### Crystals that contain tin: calculated band gaps

For 10 crystals that contain tin, the band gaps given below were calculated with RPBE using SIESTA 5.4.2. The geometries come from an earlier relaxation with LDA. The mean atomic mass is not a result of the calculations. It follows from the formula.

\begin{tabular}{lrrr}
\hline
crystal & structure & band gap (eV) & mean atomic mass (u) \\
\hline
Si2SnO6 & C222 & 3.703 & 30.10 \\
Co3Cu3Sn2 & R3m & 0.000 & 75.61 \\
Ba2SnO4 & I4/mmm & 3.098 & 65.34 \\
Sr2HfSnO6 & I4/m & 4.610 & 56.84 \\
SnPbBi2O6 & R3 & 2.171 & 83.99 \\
Co3Au3Sn2 & R3m & 0.000 & 125.64 \\
Co3Pd3Sn2 & R3m & 0.000 & 91.68 \\
Co3Ag3Sn2 & R3m & 0.000 & 92.23 \\
BaCaSn2O6 & Pm & 1.300 & 51.08 \\
Sn5Te2S3 & I4/mmm & 0.000 & 94.49 \\
\hline
\end{tabular}

A mean band gap of 2.976 eV holds for the 5 crystals that contain oxygen, against 0.000 eV for the rest. Comparing any two crystals, the one with the higher mean atomic mass usually has the smaller band gap. Ba2SnO4 and BaCaSn2O6 go against this tendency: Ba2SnO4 has the higher mean atomic mass (65.34 u against 51.08 u), yet its band gap, 3.098 eV, is larger than that of BaCaSn2O6, 1.300 eV.

A band gap from RPBE is typically smaller than the measured one.